# Minimum direct gap, surface energy, mean nearest-neighbour distance and ionisation energy in a set of films that contain gallium

Using PBEsol in the unnamed code, the minimum direct gap, surface energy, mean nearest-neighbour distance and ionisation energy were calculated for 13 films that contain gallium, and these values make up the table below.

| crystal | crystal structure | film | minimum direct gap (eV) | surface energy (J/m²) | mean nearest-neighbour distance (Å) | ionisation energy (eV) |
|---|---|---|---|---|---|---|
| Ga2InSb2As(11-20) | P3m1 | 4.3 Å | 1.4 | 0.388 | 2.547 | 4.969 |
| Ga3Bi2P(100) | Imm2 | 4.2 Å | 1.3 | 0.387 | 2.444 | 4.693 |
| GaCuO2(11-20) | R-3m | 7.4 Å | 0.7 | 1.128 | 1.858 | 4.741 |
| GaAs(11-20) | wurtzite | 10.0 Å | 1.3 | 0.603 | 2.429 | 5.114 |
| GaAlP2(110) | I-42d | 9.6 Å | 1.4 | 0.949 | 2.339 | 5.537 |
| GaN(110) | zinc blende | 11.1 Å | 1.6 | 1.944 | 1.912 | 5.816 |
| Al2GaInSbAs3(010) | Cm | 4.2 Å | 1.7 | 0.536 | 2.458 | 5.291 |
| TaGaO4(001) | P2/c | 7.4 Å | 3.0 | 1.535 | 1.896 | 6.806 |
| ScGaO3(11-20) | R3c | 5.2 Å | 2.9 | 1.310 | 1.927 | 6.591 |
| GaInAsP(010) | Cm | 10.2 Å | 1.1 | 0.654 | 2.424 | 5.078 |
| GaCuSe2(110) | I-42d | 13.8 Å | 0.8 | 0.429 | 2.368 | 5.072 |
| GaInSb2(11-20) | R3m | 11.2 Å | 0.5 | 0.464 | 2.683 | 4.536 |
| GaAlAs2(11-20) | P3m1 | 12.0 Å | 1.4 | 0.678 | 2.431 | 5.222 |

The surface energy and the mean nearest-neighbour distance appear to be inversely linked, since a higher surface energy generally comes with a smaller mean nearest-neighbour distance in this set. GaInSb2(11-20) does not follow this trend, however: its surface energy is higher than that of Ga3Bi2P(100) (0.464 J/m² against 0.387 J/m²), yet its mean nearest-neighbour distance, 2.683 Å, is larger than the 2.444 Å of Ga3Bi2P(100). This is not the only exception, as the values for GaAlAs2(11-20) and GaCuSe2(110) show too: at 0.678 J/m², the surface energy of GaAlAs2(11-20) is higher than the 0.429 J/m² of GaCuSe2(110), but the mean nearest-neighbour distance of GaAlAs2(11-20), 2.431 Å, is larger than the 2.368 Å of GaCuSe2(110). Of all the crystals in the table, GaInSb2(11-20) has the largest mean nearest-neighbour distance at 2.683 Å, while GaCuO2(11-20) has the smallest mean nearest-neighbour distance at 1.858 Å.